The table lists the band gap, mean nearest-neighbour distance, ionisation energy and electron affinity of 15 films with (10-10) faces, all calculated with PBEsol in GPAW 26.7.0.

```
crystal         crystal structure    film  band gap (eV)  mean nearest-neighbour distance (Å)  ionisation energy (eV)  electron affinity (eV)
CuCl(10-10)              wurtzite  12.9 Å          1.120                               2.2613                    5.37                   4.253
InP(10-10)               wurtzite   7.2 Å          1.184                               2.4909                    5.19                   4.010
KAgBr2(10-10)               P-3m1   7.3 Å          2.228                               2.8817                    5.33                   3.102
BeS(10-10)               wurtzite  11.8 Å          3.278                               2.0527                    6.35                   3.074
HgTe(10-10)              wurtzite   8.0 Å          0.700                               2.7521                    4.91                   4.213
GaSb(10-10)              wurtzite  11.2 Å          0.407                               2.6182                    4.51                   4.104
ZnTe(10-10)              wurtzite  11.1 Å          1.688                               2.5763                    5.16                   3.471
AlN(10-10)               wurtzite  16.2 Å          2.759                               1.8625                    5.73                   2.970
CsRbCl2(10-10)              P-3m1  12.0 Å          4.527                               3.2304                    6.27                   1.745
LiGaS2(10-10)               P-3m1  15.3 Å          1.347                               2.4637                    6.30                   4.951
BN(10-10)                wurtzite   4.4 Å          4.590                               1.4170                    5.82                   1.234
CdS(10-10)               wurtzite  14.3 Å          1.324                               2.4777                    5.93                   4.601
ZnSe(10-10)              wurtzite   3.5 Å          2.292                               2.3672                    5.72                   3.431
ZnHgSe2(10-10)             P6_3mc  10.8 Å          0.536                               2.4658                    5.32                   4.783
CdSe(10-10)              wurtzite  18.7 Å          0.916                               2.6006                    5.67                   4.757
```

The band gap and the ionisation energy tend to move together. Where the band gap is larger, the ionisation energy is mostly higher too. Compare ZnTe(10-10) and CdSe(10-10): the band gap is 1.688 eV for ZnTe(10-10) and 0.916 eV for CdSe(10-10), while the ionisation energy is 5.16 eV and 5.67 eV. Against the tendency, the ionisation energy of ZnTe(10-10) is lower. Likewise, AlN(10-10) has a larger band gap than LiGaS2(10-10) (2.759 eV against 1.347 eV), and still its ionisation energy is lower: 5.73 eV for AlN(10-10), 6.30 eV for LiGaS2(10-10). Of all entries, BeS(10-10) has the highest ionisation energy, 6.35 eV, and GaSb(10-10) the lowest, 4.51 eV.